For 8 crystals of four elements, the table reports the maximum atomic spin moment, band gap on the k-point mesh and formation energy. These are calculated values: VASP was used with PBE+U throughout. Zero stands for any gap under 0.1 eV.

| crystal | structure | max. spin moment of an atom (μB) | gap on the k-point mesh (eV) | formation energy (eV/atom) |
|---|---|---|---|---|
| SrGdBrO2 | Cmcm | 6.8 | 2.55 | −3.220 |
| FeMoPb2O6 | C2/m | 4.3 | 0.38 | −1.721 |
| CaLiFe2F7 | Imma | 3.8 | 3.43 | −3.103 |
| Na4LiCoO4 | Pmn2_1 | 2.9 | 1.85 | −1.604 |
| K4Na2Co2O5 | P4_2/mnm | 2.5 | 1.29 | −1.372 |
| SrCo3Ir4O12 | Im-3 | 2.5 | 0.00 | −1.382 |
| RbVB2O6 | Pmn2_1 | 0.0 | 2.54 | −2.616 |
| Ba2ScVO6 | Fm-3m | 0.0 | 1.52 | −3.219 |

The formation energy and the band gap on the k-point mesh tend to run in opposite directions here: a higher formation energy usually comes with a smaller band gap on the k-point mesh. Compare RbVB2O6 with Ba2ScVO6. Although RbVB2O6 has the higher formation energy (−2.616 eV/atom, against −3.219 eV/atom for Ba2ScVO6), its band gap on the k-point mesh of 2.54 eV is larger than the 1.52 eV of Ba2ScVO6.

K4Na2Co2O5 has the highest formation energy in this set, −1.372 eV/atom, while SrGdBrO2 has the lowest, −3.220 eV/atom. For the 3 crystals in the table that contain cobalt, the formation energy averages −1.453 eV/atom, while the remaining crystals average −2.776 eV/atom.